For each of 6 crystals of the Cu3Au type, the table gives degree of spin polarisation near the Fermi level and maximum atomic spin moment. These are PBE results obtained with Elk 10.4.9. Structures: relaxed with PBEsol prior to these calculations.

```
crystal  degree of spin polarisation (%)  max. spin moment of an atom (μB)
MnNi3                              12.58                               3.0
NiPd3                              53.14                               0.8
FePd3                              48.27                               3.3
AlNi3                              26.46                               0.2
Ni3Pt                              63.43                               0.7
FePt3                              38.87                               3.2
```

The degree of spin polarisation near the Fermi level of Ni3Pt, 63.43 %, is the highest in the table. That of MnNi3, 12.58 %, is the lowest. For these crystals, degree of spin polarisation near the Fermi level and maximum atomic spin moment are not related in any evident way.